The table below lists work function, density of states near the Fermi level and surface energy for 18 films with (11-20) faces that contain bismuth, calculated with PBEsol in GPAW.

| crystal | crystal structure | film | work function (eV) | DOS within 0.2 eV of the Fermi level (states/eV per atom) | surface energy (J/m²) |
|---|---|---|---|---|---|
| PdBi(11-20) | NiAs type | 4.3 Å | 3.8 | 0.561 | 0.69 |
| NiPdBi2(11-20) | P-3m1 | 6.3 Å | 4.5 | 0.821 | 0.95 |
| Mg4GaBi(11-20) | R-3m | 7.0 Å | 3.9 | 0.501 | 0.69 |
| CuAuSnBi(11-20) | P3m1 | 8.7 Å | 4.4 | 0.454 | 0.72 |
| InNi2AuBi(11-20) | P3m1 | 8.7 Å | 4.5 | 0.544 | 1.06 |
| Bi2TeSe(11-20) | R-3m | 9.4 Å | 3.9 | 0.542 | 0.34 |
| ZnSnBi2(11-20) | R3m | 6.9 Å | 4.5 | 0.583 | 0.41 |
| Lu2BiP(11-20) | R-3m | 6.0 Å | 4.1 | 0.559 | 1.35 |
| Mn2BiAs(11-20) | P-6m2 | 5.7 Å | 4.4 | 0.643 | 1.10 |
| Bi(11-20) | R-3m | 18.1 Å | 4.1 | 0.395 | 0.52 |
| ZnInNiBi(11-20) | P3m1 | 8.6 Å | 4.4 | 0.603 | 0.86 |
| MgBi(11-20) | WC type | 7.3 Å | 4.0 | 0.395 | 0.38 |
| CuBi(11-20) | NiAs type | 6.5 Å | 4.4 | 0.554 | 0.75 |
| In2Bi(11-20) | P6_3/mmc | 5.4 Å | 4.3 | 0.395 | 0.37 |
| Ni2BiAs(11-20) | P-6m2 | 5.7 Å | 4.5 | 0.768 | 1.04 |
| AuSnBi(11-20) | P3m1 | 10.5 Å | 4.2 | 0.441 | 0.61 |
| BiSb3(11-20) | R3m | 4.4 Å | 4.4 | 0.288 | 0.33 |
| InAu2SnBi2(11-20) | R3m | 9.4 Å | 4.3 | 0.516 | 0.55 |

The surface energy is highest for Lu2BiP(11-20), with 1.35 J/m², and lowest for BiSb3(11-20), with 0.33 J/m². In most pairs of crystals, the one with the higher surface energy also has the higher density of states near the Fermi level. For CuAuSnBi(11-20) and ZnSnBi2(11-20) the order is different: CuAuSnBi(11-20) has the higher surface energy (0.72 J/m² versus 0.41 J/m²), while its density of states near the Fermi level (0.454 states/eV per atom) is lower than that of ZnSnBi2(11-20) (0.583 states/eV per atom). The 4 crystals that contain nickel have a mean surface energy of 0.98 J/m², the others one of 0.63 J/m². InNi2AuBi(11-20) and Ni2BiAs(11-20) are almost equal in surface energy, at 1.06 J/m² and 1.04 J/m², but clearly apart in density of states near the Fermi level, at 0.544 states/eV per atom and 0.768 states/eV per atom.